Density and volume per atom calculated for crystals of space group R3m

For 10 crystals of space group R3m we have calculated the density and volume per atom with PET-OMat-S, using UPET, and the results are collected in the following table. The mean atomic mass in the table is not a result of the calculations. It follows directly from the formula.

```
crystal         mean atomic mass (u)  density (g/cm³)  volume per atom (Å³)
Si2C3                           18.4            3.096                  9.89
FeCo2Ni                         58.1            8.745                 11.03
TiTa3NbC5                       74.4           11.141                 11.08
ZnAlInO4                        38.7            5.541                 11.61
Ga3In2N5                        50.9            6.275                 13.46
Al3B2As5                        47.7            4.032                 19.65
Al2GaInBAs5                     62.4            4.541                 22.81
Ga4As3P                         66.8            4.814                 23.05
ZnPbAsP                         94.6            6.005                 26.17
Ga4In4BiSb3As4                 100.8            5.535                 30.23
```

The volume per atom tends to follow the mean atomic mass. Crystals whose mean atomic mass is higher mostly show a larger volume per atom, though not in every case. Compare TiTa3NbC5 with Al3B2As5. The mean atomic mass is 74.4 u for TiTa3NbC5 and 47.7 u for Al3B2As5, so that of TiTa3NbC5 is higher. Even so, the volume per atom of TiTa3NbC5, 11.08 Å³, is smaller than that of Al3B2As5, 19.65 Å³. The volume per atom spans a range from 9.89 Å³ for Si2C3 up to 30.23 Å³ for Ga4In4BiSb3As4. If we separate the 5 crystals that contain arsenic from the rest, the mean volume per atom is 24.38 Å³ in the first group and 11.41 Å³ in the second.